For 14 films that contain aluminium, the mean nearest-neighbour distance and surface energy were calculated with PBE in GPAW and are given in the table.

| crystal | crystal structure | film | mean nearest-neighbour distance (Å) | surface energy (J/m²) |
|---|---|---|---|---|
| Al2InP2N(11-20) | P3m1 | 7.5 Å | 2.1772 | 0.21 |
| Al4As3F3(010) | Cm | 5.9 Å | 2.0737 | 0.48 |
| AlGaInAs3(100) | Imm2 | 8.3 Å | 2.5080 | 0.55 |
| CaAl2GaAs(11-20) | P3m1 | 8.5 Å | 2.6572 | 0.60 |
| Al2AsP(11-20) | P3m1 | 11.9 Å | 2.3853 | 0.70 |
| Al2Ga(001) | I4/mmm | 5.9 Å | 2.9241 | 0.95 |
| ZnAl4Pd(100) | I422 | 9.3 Å | 2.5409 | 1.00 |
| YAlGe(100) | Cmcm | 8.1 Å | 2.7723 | 1.13 |
| Al2CS(11-20) | R3m | 8.6 Å | 2.0174 | 1.17 |
| MgAl2Cu(001) | Cmcm | 10.7 Å | 2.5509 | 1.40 |
| Al2Ni(001) | Immm | 12.0 Å | 2.5630 | 1.56 |
| InAlN2(10-10) | R-3m | 3.6 Å | 1.8760 | 1.72 |
| TiAl6Mo(010) | C2/m | 5.7 Å | 2.6662 | 1.83 |
| AlN(110) | rock salt | 10.1 Å | 1.9793 | 3.11 |

AlN(110) has the highest surface energy of the table, 3.11 J/m², and Al2InP2N(11-20) the lowest, 0.21 J/m². No clear relation between the surface energy and the mean nearest-neighbour distance is seen in this table. Averaged over the 4 crystals that contain arsenic, the surface energy is 0.58 J/m². Over the other crystals it is 1.41 J/m².